**Computed elastic constant C11, transverse speed of sound, formation energy and elastic constant C13 of crystals that contain zinc**

Calculated elastic constant C11, transverse speed of sound, formation energy and elastic constant C13 are given here for 7 crystals that contain zinc. The method is HSE06, and the program is the unnamed code.

```
crystal,structure,C11 (GPa),transverse speed of sound (km/s),formation energy (eV/atom),C13 (GPa)
Y3Mg2Zn,P-3m1,102.6,2.8,-0.2060,15
HfZn3Al3,R-3m,187.7,3.0,-0.1662,34
HfZn2SiO6,R3,432.2,4.0,-2.4376,145
ZnS,wurtzite,122.7,2.9,-0.9726,43
ZnAl2SiAs4,I-42m,118.0,3.3,-0.4532,55
ZnGa2SiAs4,I-42m,118.8,3.1,-0.3745,52
ZnS,R3m,124.0,2.9,-0.9735,43
```

A higher formation energy mostly goes with a lower elastic constant C13. This is a tendency, not a strict rule. The tendency fails for ZnAl2SiAs4 and ZnS (R3m). The formation energy is -0.4532 eV/atom for ZnAl2SiAs4 and -0.9735 eV/atom for ZnS (R3m). The elastic constant C13 is 55 GPa for ZnAl2SiAs4 and 43 GPa for ZnS (R3m), so that of ZnAl2SiAs4 is higher.